# Results on minimum direct gaps for crystals of space group P-3m1 that contain nitrogen

Calculations with Quantum ESPRESSO at the LDA level have now been completed for 8 crystals of space group P-3m1 that contain nitrogen, and the table gives their minimum direct gaps. Unlike the other columns, the mean atomic mass comes from the formula and not from the calculations.

| crystal | minimum direct gap (eV) | mean atomic mass (u) |
|---|---|---|
| Al2GaN3 | 4.01 | 27.62 |
| Al5InN6 | 3.53 | 27.81 |
| Sc2GaN3 | 1.91 | 33.61 |
| Al2InN3 | 2.23 | 35.13 |
| Sc2InN3 | 0.94 | 41.13 |
| Ga5InN6 | 0.63 | 45.62 |
| Ga2InN3 | 0.51 | 49.38 |
| AlIn2N3 | 1.45 | 49.77 |

Looking across the table, mean atomic mass tends to fall as minimum direct gap rises, although the trend is not strict. For AlIn2N3 and Ga5InN6, things go the other way: AlIn2N3 leads in minimum direct gap with 1.45 eV against 0.63 eV, but its mean atomic mass is higher, at 49.77 u compared with 45.62 u.